The table lists the maximum atomic spin moment, density and mean nearest-neighbour distance of 13 crystals of two elements, calculated with r2SCAN in VASP. The mean atomic mass is not a calculated result but follows from the formula.

```
crystal,max. spin moment of an atom (μB),density (g/cm³),mean nearest-neighbour distance (Å),mean atomic mass (u)
NiPt (WC type),0.91,15.78,2.607,126.9
NiF3 (R-3c),0.96,4.54,1.860,28.9
VO2 (I4_1/amd),1.13,4.24,1.898,27.6
NiF3 (R-3),1.56,4.54,1.824,28.9
TiCl2 (fluorite),1.68,3.20,2.714,39.6
CoCu4 (R-3m),1.90,9.14,2.508,62.6
CoNi3 (I4/mmm),1.95,9.21,2.451,58.8
CoPd (R-3m),2.10,10.45,2.636,82.7
Co4Pt5 (I4/mmm),2.14,16.40,2.582,134.6
CrAs (NiAs type),3.25,6.20,2.571,63.5
Mn3Sn (Cu3Au type),3.74,7.06,2.868,70.9
DyP (rock salt),4.79,7.06,2.834,96.7
EuTe (rock salt),6.57,6.64,3.269,139.8
```

The maximum atomic spin moment is largest for EuTe and smallest for NiPt, at 6.57 μB and 0.91 μB. A larger maximum atomic spin moment tends to go with a larger mean nearest-neighbour distance. Against this tendency, CoNi3 has a larger maximum atomic spin moment than NiPt (1.95 μB against 0.91 μB) and yet a smaller mean nearest-neighbour distance (2.451 Å against 2.607 Å). Averaged over the 4 crystals that contain nickel, the maximum atomic spin moment is 1.34 μB, against 3.03 μB for the others.